Crystals of space group Cmmm: volume per atom and band gap

For 6 crystals of space group Cmmm, we calculated volume per atom and band gap with r2SCAN+D3(BJ)-ATM, using the unnamed plane-wave code. The results are given in the following table. Note on the table: the mean atomic mass follows from the formula and is not an output of the calculations.

\begin{tabular}{lrrr}
\hline
crystal & volume per atom (Å³) & band gap (eV) & mean atomic mass (u) \\
\hline
Ta2O5 & 13.74 & 2.694 & 63 \\
ZrSi3O8 & 8.96 & 3.546 & 25 \\
HfSiO4 & 10.09 & 2.430 & 45 \\
TiCl2F2 & 22.71 & 1.524 & 31 \\
Ta2S5 & 24.30 & 0.000 & 75 \\
Ta2Se5 & 28.02 & 0.000 & 108 \\
\hline
\end{tabular}

When the crystals are compared pairwise, the one with the larger volume per atom mostly has the smaller band gap. Against this trend, Ta2O5 has a larger volume per atom than HfSiO4 (13.74 Å³ versus 10.09 Å³), and still the band gap of Ta2O5 is larger: 2.694 eV against 2.430 eV. Crystals that contain oxygen, of which there are 3, show a mean volume per atom of 10.93 Å³, while the other crystals average 25.01 Å³. Of all entries, ZrSi3O8 shows the smallest volume per atom, 8.96 Å³, and Ta2Se5 the largest, 28.02 Å³.